Mean nearest-neighbour distance, band gap and shear modulus for a set of crystals of space group Cmcm

For 10 crystals of space group Cmcm, the mean nearest-neighbour distance, band gap and shear modulus below were calculated with PBE in VASP 6.6.1.

```
crystal   mean nearest-neighbour distance (Å)  band gap (eV)  shear modulus (GPa)
Na2PdAs2                                 2.72           0.23                  7.5
K2AgBi                                   3.24           0.70                  8.1
K2LiSb                                   3.15           0.80                  8.2
K2LiAs                                   2.96           0.64                  8.7
K2LiP                                    2.88           0.89                  9.2
Cu2S                                     2.22           0.00                 19.7
Ge3Pb                                    2.56           0.00                 24.8
Si                                       2.35           0.52                 47.6
Li4SiO4                                  1.79           5.31                 55.8
WO3                                      1.82           1.35                 65.0
```

The highest shear modulus belongs to WO3, at 65.0 GPa, and the lowest shear modulus to Na2PdAs2, at 7.5 GPa. Crystals with a higher shear modulus mostly have a smaller mean nearest-neighbour distance. K2LiSb breaks this tendency: its shear modulus is higher than that of Na2PdAs2 (8.2 GPa against 7.5 GPa), yet its mean nearest-neighbour distance is larger (3.15 Å against 2.72 Å). Across K2LiP 9.2 GPa, K2LiAs 8.7 GPa, K2LiSb 8.2 GPa, where one element moves down its group, the shear modulus drops step by step. Split the table: 4 crystals contain potassium, with a mean shear modulus of 8.5 GPa. The others average 36.7 GPa. Calculated with PBE, a band gap is usually smaller than the measured one.